The volume per atom and density of 15 crystals of space group P3m1 that contain selenium were calculated with SevenNet-0 by means of SevenNet. The values are reported in the table below. Unlike the other quantities, the mean atomic mass follows from the formula and is not a calculated result.

```
crystal	volume per atom (Å³)	mean atomic mass (u)	density (g/cm³)
Ca4SbAsSe	33.2	62	3.1
BeCd3Te2Se2	29.4	95	5.4
Sn3TeSeS	29.0	99	5.7
Cd3Se2S	28.7	88	5.1
Cd2Hg2SeS3	27.6	100	6.0
Mg3HgSe2S2	26.1	62	3.9
Zn3HgSe4	25.3	89	5.8
ZnCd2SeS2	25.3	72	4.7
Zn3CdSe4	25.1	78	5.2
Zn4TeSe3	25.1	78	5.2
Mg3HgSeS3	24.9	56	3.7
Zn2CdSe2S	24.4	72	4.9
MgZn3Se2S2	22.7	55	4.0
Cr2SeS	22.2	54	4.0
Ni2SeS	16.9	57	5.6
```

As a rule, though not without exceptions, the crystals with the larger volumes per atom are also those with the higher mean atomic masses. The tendency does not hold for Ca4SbAsSe and Zn3HgSe4. Here Ca4SbAsSe has the larger volume per atom (33.2 Å³, against 25.3 Å³ for Zn3HgSe4), but its mean atomic mass, 62 u, is lower than the 89 u found for Zn3HgSe4. Another deviation is observed for Mg3HgSe2S2 and Zn3CdSe4. Of the two, the larger volume per atom belongs to Mg3HgSe2S2, at 26.1 Å³ against 25.1 Å³, whereas the mean atomic mass of Mg3HgSe2S2 is lower, at 62 u against 78 u. At one end of the range lies Ca4SbAsSe, with a volume per atom of 33.2 Å³, and at the other end lies Ni2SeS, with a volume per atom of 16.9 Å³. Although Zn4TeSe3 and Mg3HgSeS3 hardly differ in the volume per atom, at 25.1 Å³ and 24.9 Å³, a clear difference is seen in the mean atomic mass, at 78 u and 56 u.